# Point defects in crystals that contain tin: distance to the site's neighbours and change in volume per atom

In this example, 14 point defects in crystals that contain tin are compared. Their distance to the site's neighbours and change in volume per atom were calculated with PBE, using GPAW 26.7.0.

```
crystal    crystal structure                      defect  mean distance to neighbours (Å)  change in volume (%)
CeAuSn                P6_3mc                      25% La                            3.502                 1.330
GeSnTeSe                 R3m   I-doped, cell of 28 atoms                            3.127                 0.772
Sn2TeSe                 R-3m  As-doped, cell of 28 atoms                            2.936                -0.314
GeSn                wurtzite                      25% Sb                            2.902                 7.463
CuAu2Sn3               P-3m1                    5.56% Sb                            2.839                 0.103
Si2Ge3Sn                P3m1   S-doped, cell of 24 atoms                            2.655                -0.085
Si2Ge3Sn7               P3m1                    4.76% Ga                            2.632                -1.396
Ge2Sn                  P-3m1   P-doped, cell of 24 atoms                            2.529                -0.056
SiGe6Sn                 P3m1  Al-doped, cell of 32 atoms                            2.501                 0.305
Si3Ge5Sn2                 Cm  Ga-doped, cell of 30 atoms                            2.488                -1.456
Si14GeSn               P-42m  Ga-doped, cell of 32 atoms                            2.451                 0.607
Si3GeSn2                P3m1                       25% P                            2.392                -5.932
Si7GeSn2                  Cm                     7.14% B                            2.181                -4.411
SnC              zinc blende                       25% B                            1.748               -17.192
```

In general, the distance to the site's neighbours tends to be larger where the change in volume per atom is larger. This is a tendency, not a strict rule. The trend does not hold everywhere. Compared with As-doped Sn2TeSe, Ga-doped Si14GeSn has a larger change in volume per atom (0.607 % against -0.314 %), but its distance to the site's neighbours is smaller (2.451 Å against 2.936 Å). A further exception is found for Al-doped SiGe6Sn and S-doped Si2Ge3Sn. The larger change in volume per atom is held by Al-doped SiGe6Sn (0.305 % against -0.085 %), yet its distance to the site's neighbours is smaller: 2.501 Å compared with 2.655 Å for S-doped Si2Ge3Sn.